Listed below are 9 point defects in crystals that contain carbon with their density of states near the Fermi level, substitution energy and distance to the site's neighbours. All values were calculated with PBEsol in VASP.

```
crystal    crystal structure                                                              defect  DOS within 0.4 eV of the Fermi level (states/eV per atom)  substitution energy (eV)  mean distance to neighbours (Å)
LaC2                  I4/mmm                                           S-doped, cell of 24 atoms                                                      0.314                     -1.00                             1.71
VAlC2                   P3m1  Ti-doped, +2% biaxial strain in the (0001) plane, cell of 32 atoms                                                      0.321                     -0.54                             2.08
TiTa2MoC2               P3m1                                          Nb-doped, cell of 24 atoms                                                      0.470                      0.11                             2.15
HfTiCN                   R3m                                          Zr-doped, cell of 28 atoms                                                      0.289                      0.23                             2.26
TaSiC2                  P3m1                                          In-doped, cell of 36 atoms                                                      0.306                      1.36                             2.22
Nb2WCN2                 P3m1                                           S-doped, cell of 24 atoms                                                      0.147                      2.04                             2.33
Hf4CN2                 I-4m2                                           B-doped, cell of 35 atoms                                                      0.462                      2.85                             2.31
Zr3CN2                I4/mmm                                          Cl-doped, cell of 30 atoms                                                      0.272                      3.28                             2.54
Zr2Hf2C3N               R-3m                                          Pb-doped, cell of 32 atoms                                                      0.205                      7.60                             2.44
```

Where the substitution energy is higher, the distance to the site's neighbours is mostly larger too. This does not hold for In-doped TaSiC2 and Zr-doped HfTiCN. The substitution energy of In-doped TaSiC2 is higher (1.36 eV against 0.23 eV), but its distance to the site's neighbours is smaller, at 2.22 Å against 2.26 Å. The 5 crystals that contain nitrogen have a mean substitution energy of 3.20 eV, and the others one of -0.02 eV. The substitution energy is highest for Pb-doped Zr2Hf2C3N (7.60 eV) and lowest for S-doped LaC2 (-1.00 eV).

The defects are taken as neutral, and their energies refer to atoms exchanged with the pure elements.